The 12 crystals of space group P3m1 that contain nitrogen below are listed with their longitudinal speed of sound and formation energy, computed by PET-OMAD-S in UPET. Calculations of this kind do not show whether all of these crystals can be made. Some of them exist only on paper.

\begin{tabular}{lrr}
\hline
crystal & longitudinal speed of sound (km/s) & formation energy (eV/atom) \\
\hline
Y3Sc2InN6 & 7.342 & -1.5740 \\
Sc2AlInN4 & 6.842 & -1.2031 \\
AlB5N6 & 13.539 & -1.1647 \\
TaNbN & 5.497 & -0.9675 \\
MgTiAlInN4 & 7.439 & -0.8262 \\
Al2Ga3InN6 & 7.374 & -0.7516 \\
MgMoN2 & 7.766 & -0.6649 \\
ZnSiN2 & 7.986 & -0.6225 \\
Al3AsPN & 6.623 & -0.4954 \\
Al4Ga2As3N3 & 5.551 & -0.4037 \\
Ga3AsPN & 5.323 & -0.1881 \\
B3AsPN & 8.947 & -0.0952 \\
\hline
\end{tabular}

The longitudinal speed of sound does not follow the formation energy in any consistent way here. For the 3 members that contain gallium, the mean longitudinal speed of sound is 6.083 km/s. For all other members it is 7.998 km/s.